### A look at formation energy, mean nearest-neighbour distance and density of states near the Fermi level in crystals that contain aluminium

The following table brings together 14 crystals that contain aluminium, with formation energy, mean nearest-neighbour distance and density of states near the Fermi level for each, as calculated with PBE in the program VASP 6.6.1.

| crystal | structure | formation energy (eV/atom) | mean nearest-neighbour distance (Å) | DOS within 0.2 eV of the Fermi level (states/eV per atom) |
|---|---|---|---|---|
| Al3Ni2 | R-3m | -0.13 | 2.5002 | 0.6 |
| Al5Ni | C2/m | -0.15 | 2.6647 | 0.4 |
| AlGa3AsN3 | Amm2 | -0.28 | 2.0171 | 0.1 |
| DyAl2 | cubic Laves | -0.51 | 2.9517 | 2.1 |
| AlCuPt | Imm2 | -0.60 | 2.6366 | 0.3 |
| AlCuWMo | F-43m | 0.17 | 2.6845 | 0.6 |
| Al5In | C2/m | 0.11 | 2.8864 | 0.4 |
| TiTaAl6 | C2/m | -0.37 | 2.7144 | 0.3 |
| AlInPt5 | P4/mmm | -0.47 | 2.6154 | 0.7 |
| Al4Cu | I4/mmm | -0.08 | 2.7095 | 0.3 |
| Nb6AlIn | Pm-3 | -0.08 | 2.6376 | 1.5 |
| Al2Ru | antifluorite | -0.32 | 2.5401 | 0.4 |
| Al3Pd2 | P-3m1 | -0.77 | 2.5468 | 0.2 |
| Al4CoNi | R-3m | -0.38 | 2.4432 | 0.5 |

At one end of the range stands DyAl2, whose mean nearest-neighbour distance of 2.9517 Å is the largest here. At the other end is AlGa3AsN3, with 2.0171 Å. Knowing the mean nearest-neighbour distance of a crystal here says little about its formation energy, as the two do not follow each other in any clear way. A near tie in mean nearest-neighbour distance (2.6647 Å for Al5Ni, 2.6366 Å for AlCuPt) does not carry over to the formation energy, which is -0.15 eV/atom for Al5Ni and -0.60 eV/atom for AlCuPt.